For 9 films that contain gallium, the mean nearest-neighbour distance, minimum direct gap and surface energy were calculated with PBE using GPAW 26.7.0 and are given below.

```
crystal,crystal structure,film,mean nearest-neighbour distance (Å),minimum direct gap (eV),surface energy (J/m²)
NaGaSe2(101),I4/mcm,4.9 Å,2.5932,2.0,0.14
GaBAs2(11-20),R3m,11.2 Å,2.1728,0.7,0.37
LiGaSe2(11-20),R3m,8.1 Å,2.3878,1.4,0.20
AlGa2Sb2As(11-20),P3m1,4.3 Å,2.5440,1.5,0.38
Al2GaAs3(010),Imm2,6.1 Å,2.4744,0.7,0.77
GaAs(001),Pa-3,7.1 Å,2.4684,1.4,0.21
VGaC2(10-10),P6_3mc,8.6 Å,1.8949,0.2,1.61
CaAl2GaAs(11-20),P3m1,4.2 Å,2.6378,0.8,0.63
Ga2SbAs(11-20),R3m,4.2 Å,2.5015,1.5,0.36
```

The minimum direct gap and the surface energy tend to run in opposite directions: a larger minimum direct gap usually comes with a lower surface energy. The tendency fails for AlGa2Sb2As(11-20) and LiGaSe2(11-20). Although AlGa2Sb2As(11-20) has the larger minimum direct gap, 1.5 eV against 1.4 eV, its surface energy of 0.38 J/m² is higher than the 0.20 J/m² of LiGaSe2(11-20). Of the crystals listed, NaGaSe2(101) has the largest minimum direct gap (2.0 eV) and VGaC2(10-10) the smallest (0.2 eV).